We look at 8 crystals of space group R-3m in this table. The density and volume per atom were calculated with PBE, using VASP. No calculation is behind the mean atomic mass. You can read it off the formula.

```
crystal  density (g/cm³)  volume per atom (Å³)  mean atomic mass (u)
CuAu               14.15                 15.29                 130.3
Tb2GeO              8.77                 19.24                 101.6
Cd3O4               6.97                 13.66                  57.3
In5O                6.81                 23.97                  98.3
In3Sb2              6.62                 29.48                 117.6
La3YO2              5.44                 27.36                  89.6
Mg2Sb               3.82                 24.69                  56.8
Ca2Br3              3.12                 34.01                  64.0
```

- The density spans a range from 3.12 g/cm³ for Ca2Br3 to 14.15 g/cm³ for CuAu.
- Compare the volume per atom with the density. On the whole, a larger volume per atom comes with a lower density.
- In3Sb2 and Mg2Sb break the pattern. In3Sb2 has the larger volume per atom, at 29.48 Å³ against 24.69 Å³. Its density, 6.62 g/cm³, is higher than the 3.82 g/cm³ of Mg2Sb.
- Compare mean atomic masses: 117.6 u for In3Sb2 and 56.8 u for Mg2Sb. The heavier atoms of In3Sb2 explain why it is denser than Mg2Sb, although its volume per atom is larger. Since density is mean atomic mass divided by volume per atom, nothing else is needed.